## A table of crystals that contain indium with their Young's modulus, density and mean nearest-neighbour distance

The table below listed the Young's modulus, density and mean nearest-neighbour distance of 12 crystals that contain indium, all calculated with CHGNet 0.3.0 in the chgnet package.

```
crystal             Young's modulus (GPa)  density (g/cm³)  mean nearest-neighbour distance (Å)
InNi2AsO6 (R3)                        131              6.2                                1.938
GaInN2 (Pmn2_1)                       117              6.4                                2.012
InFe2BiO6 (R3)                        111              7.2                                2.056
GaIn3N4 (R3m)                          75              6.5                                2.097
InN (rock salt)                        93              8.1                                2.363
AlInP2 (P-4m2)                         24              3.7                                2.428
Y3InN4 (Cmmm)                         133              6.3                                2.431
GaInAs2 (P3m1)                          7              5.2                                2.544
InP (wurtzite)                         32              4.6                                2.579
InP (zinc blende)                      43              4.6                                2.580
InCuTe2 (I-42d)                         5              5.8                                2.665
LaIn3 (Cu3Au type)                     10              7.3                                3.390
```

Crystals with a larger mean nearest-neighbour distance mostly had a lower Young's modulus, though the tendency was not strict. This did not hold for Y3InN4 and InFe2BiO6. Although the mean nearest-neighbour distance was larger for Y3InN4 (2.431 Å) than for InFe2BiO6 (2.056 Å), the Young's modulus of Y3InN4 (133 GPa) was higher than that of InFe2BiO6 (111 GPa). Another departure appeared when InP (zinc blende) was compared with AlInP2. Although InP (zinc blende) had a larger mean nearest-neighbour distance (2.580 Å versus 2.428 Å), the Young's modulus we obtained for it, 43 GPa, was higher than that of AlInP2, which was 24 GPa.